We report the band gap and ionisation energy of 15 films with (11-20) faces. All values were computed with HSE06 in VASP. Before computing these properties, we relaxed each structure with PBEsol.

<table>
<tr><th>crystal</th><th>crystal structure</th><th>film</th><th>band gap (eV)</th><th>ionisation energy (eV)</th></tr>
<tr><td>MgSnO3(11-20)</td><td>R-3</td><td>7.9 Å</td><td>2.884</td><td>7.91</td></tr>
<tr><td>ZnS(11-20)</td><td>wurtzite</td><td>5.7 Å</td><td>4.029</td><td>6.91</td></tr>
<tr><td>Zn3CdHgS5(11-20)</td><td>R3m</td><td>7.8 Å</td><td>2.722</td><td>6.61</td></tr>
<tr><td>Al2GaP3(11-20)</td><td>P3m1</td><td>3.9 Å</td><td>2.873</td><td>6.36</td></tr>
<tr><td>GdScO3(11-20)</td><td>–</td><td>7 Å, Sc at the surface</td><td>4.142</td><td>5.97</td></tr>
<tr><td>CdHg2Se3(11-20)</td><td>P3m1</td><td>4.3 Å</td><td>2.160</td><td>5.93</td></tr>
<tr><td>In3SbP2(11-20)</td><td>P3m1</td><td>6.5 Å</td><td>1.007</td><td>5.38</td></tr>
<tr><td>GaInAs2(11-20)</td><td>R3m</td><td>8.3 Å</td><td>1.716</td><td>5.31</td></tr>
<tr><td>ScInPN(11-20)</td><td>R3m</td><td>7.5 Å</td><td>2.017</td><td>5.28</td></tr>
<tr><td>SnPbSeS(11-20)</td><td>R3m</td><td>4.2 Å</td><td>1.907</td><td>5.08</td></tr>
<tr><td>Ge2TeS(11-20)</td><td>R3m</td><td>8.0 Å</td><td>1.165</td><td>5.06</td></tr>
<tr><td>Al2BiAs(11-20)</td><td>R3m</td><td>8.5 Å</td><td>1.185</td><td>4.99</td></tr>
<tr><td>VGaC2(11-20)</td><td>P6_3mc</td><td>6.6 Å</td><td>1.262</td><td>4.95</td></tr>
<tr><td>Ge4SnTe4S(11-20)</td><td>R3m</td><td>8.4 Å</td><td>1.086</td><td>4.93</td></tr>
<tr><td>BaHfN2(11-20)</td><td>R3m</td><td>7.3 Å</td><td>1.349</td><td>3.44</td></tr>
</table>

Among these crystals, the ionisation energy is highest for MgSnO3(11-20) (7.91 eV). It is lowest for BaHfN2(11-20) (3.44 eV). In most cases, the crystals with a higher ionisation energy also have a larger band gap. The trend does not hold for In3SbP2(11-20) and BaHfN2(11-20). In3SbP2(11-20) has an ionisation energy of 5.38 eV, which is higher than the 3.44 eV of BaHfN2(11-20). Its band gap of 1.007 eV is still smaller than the 1.349 eV of BaHfN2(11-20). GdScO3(11-20) and CdHg2Se3(11-20) have nearly the same ionisation energy, at 5.97 eV and 5.93 eV. Their band gaps differ clearly, at 4.142 eV and 2.160 eV.